**Crystals that contain phosphorus: mean nearest-neighbour distance and c-axis lattice thermal conductivity at 300 K**

Calculations with PET-MAD-S 1.6 in UPET 0.3.1 supply the mean nearest-neighbour distance and c-axis lattice thermal conductivity at 300 K of 9 crystals that contain phosphorus, and these values make up the table below. The column of mean atomic masses is derived from the formulas and not from the calculations.

| crystal | mean nearest-neighbour distance (Å) | mean atomic mass (u) | c-axis lattice thermal conductivity at 300 K (W/(m K)) |
|---|---|---|---|
| AlP (P4_2/mnm) | 2.3544 | 28.98 | 72.83 |
| GaAlP2 (R3m) | 2.3650 | 39.66 | 42.97 |
| Al2GaP3 (I-4m2) | 2.3666 | 36.10 | 33.44 |
| Ga4AsP3 (P-4m2) | 2.3763 | 55.84 | 33.49 |
| Al2GaInP4 (R3m) | 2.3824 | 45.30 | 13.16 |
| Al2GaSbP2 (P3m1) | 2.4112 | 51.23 | 17.59 |
| Ga6SbAs3P2 (P3m1) | 2.4290 | 68.90 | 14.04 |
| GaIn2AsP2 (I-4m2) | 2.4911 | 72.71 | 15.86 |
| AlIn2SbP2 (P3m1) | 2.5100 | 73.39 | 21.98 |

The c-axis lattice thermal conductivity at 300 K ranges from 13.16 W/(m K) for Al2GaInP4 to 72.83 W/(m K) for AlP. A general tendency may be observed here: the larger the mean nearest-neighbour distance, the lower, as a rule, the c-axis lattice thermal conductivity at 300 K. Consider, as a counterexample, AlIn2SbP2 and Al2GaInP4. The mean nearest-neighbour distance is 2.5100 Å for AlIn2SbP2 and 2.3824 Å for Al2GaInP4, whereas the c-axis lattice thermal conductivity at 300 K is 21.98 W/(m K) and 13.16 W/(m K), so the c-axis lattice thermal conductivity at 300 K of AlIn2SbP2 is higher despite its larger mean nearest-neighbour distance. Averaged over the 3 crystals that contain indium, the c-axis lattice thermal conductivity at 300 K is 17.00 W/(m K). For the remaining crystals the mean is 35.73 W/(m K).

Calculations such as these cannot tell us whether every crystal listed can actually be made, and some are known only on paper.